The data set contains 8 films with (101) faces that contain platinum. For each, the work function and mean nearest-neighbour distance were calculated with PBE, using VASP.

| crystal | crystal structure | film | work function (eV) | mean nearest-neighbour distance (Å) |
|---|---|---|---|---|
| Pt2Si(101) | I4/mmm | 9.9 Å | 4.949 | 2.419 |
| Al10Cu3Pt2(101) | – | 10 Å, Pt at the surface | 4.595 | 2.501 |
| FeNi2Pt(101) | – | 8 Å, Pt at the surface | 5.240 | 2.505 |
| CoPt(101) | P4/mmm | 13.1 Å | 5.180 | 2.586 |
| Ni2Pd3Pt5(101) | – | 11 Å, Ni at the surface | 5.310 | 2.679 |
| Pd3Pt5Rh2(101) | – | 11 Å, Rh at the surface | 5.428 | 2.750 |
| Au2Pd3Pt5(101) | – | 11 Å, Au at the surface | 5.492 | 2.756 |
| PdPt(101) | – | 11 Å, Pd at the surface | 5.431 | 2.767 |

Of the crystals listed, PdPt(101) has the largest mean nearest-neighbour distance (2.767 Å) and Pt2Si(101) the smallest (2.419 Å). The work function and the mean nearest-neighbour distance broadly increase together: where the work function is larger, the mean nearest-neighbour distance is usually larger. One case that departs from this is Pt2Si(101), whose work function of 4.949 eV exceeds the 4.595 eV of Al10Cu3Pt2(101), while its mean nearest-neighbour distance of 2.419 Å is smaller than the 2.501 Å of Al10Cu3Pt2(101).